## Fermi velocity and density of states near the Fermi level for a set of crystals that contain silver

Given: the Fermi velocity and density of states near the Fermi level of 18 crystals that contain silver, as calculated with r2SCAN in VASP. The geometries come from an earlier relaxation with another method, PBEsol.

| crystal | structure | mean Fermi velocity (×10⁵ m/s) | DOS within 0.2 eV of the Fermi level (states/eV per atom) |
|---|---|---|---|
| NiAgPBr | R3m | 2.618 | 0.64 |
| Zr2AgPt | P4/mmm | 3.951 | 0.94 |
| AgAu2Bi | P-6m2 | 8.901 | 0.40 |
| AgInTe2 | R-3m | 6.150 | 0.48 |
| ErAgSn | half-Heusler | 0.500 | 2.57 |
| Ag2AuSn | P-6m2 | 10.204 | 0.40 |
| AgAu2Sb | P-6m2 | 8.666 | 0.43 |
| Ag2Sb | R-3m | 11.856 | 0.26 |
| AlCoAg2 | P3m1 | 5.970 | 0.39 |
| MgZnAg2 | Heusler | 14.155 | 0.24 |
| BaGaAg2 | R-3m | 5.990 | 0.51 |
| CoAgPtRu | Pmmm | 3.965 | 0.73 |
| AgSb | NiAs type | 8.229 | 0.41 |
| Mg2CdAg | Heusler | 13.278 | 0.25 |
| CoAg3 | Cmmm | 6.719 | 0.50 |
| MgGaAgPt | F-43m | 11.187 | 0.29 |
| Li2AgGe | Heusler | 10.205 | 0.28 |
| LiCdAg2 | Heusler | 12.338 | 0.29 |

As a tendency, the Fermi velocity is lower where the density of states near the Fermi level is higher. Compare AgAu2Sb and AlCoAg2: AgAu2Sb has the higher density of states near the Fermi level (0.43 states/eV per atom, 0.39 states/eV per atom), but the higher Fermi velocity (8.666 ×10⁵ m/s, 5.970 ×10⁵ m/s). At 2.57 states/eV per atom, the density of states near the Fermi level of ErAgSn is the highest. At 0.24 states/eV per atom, that of MgZnAg2 is the lowest.